### Crystals of space group I4/mcm compared by net spin moment per atom outside the frozen 4f shells and volume per atom

The table below gives the net spin moment per atom outside the frozen 4f shells and volume per atom of 10 crystals of space group I4/mcm, calculated with PBE in VASP.

```
crystal      net moment per atom, without frozen 4f (μB)  volume per atom (Å³)
TbMn4Co5Ge4                                        0.871                 13.51
SmTb4Mn2Bi                                         0.561                 26.72
TbMn9Si4                                           0.458                 12.70
BaPr2FeS5                                          0.444                 23.61
DyCo5Ni4Ge4                                        0.200                 12.99
Ho5Co2Bi                                           0.001                 24.66
BaTm2NiSe5                                         0.000                 24.32
Tm5Ni2Bi                                           0.000                 24.04
SmCo4Ni5Ge4                                        0.000                 13.23
Dy5Ni2Bi                                           0.000                 24.97
```

If you look for a link between volume per atom and net spin moment per atom outside the frozen 4f shells in these data, you will not find a clear one. Averaged over the 3 crystals that contain terbium, the net spin moment per atom outside the frozen 4f shells is 0.630 μB, compared with 0.092 μB for the remaining ones.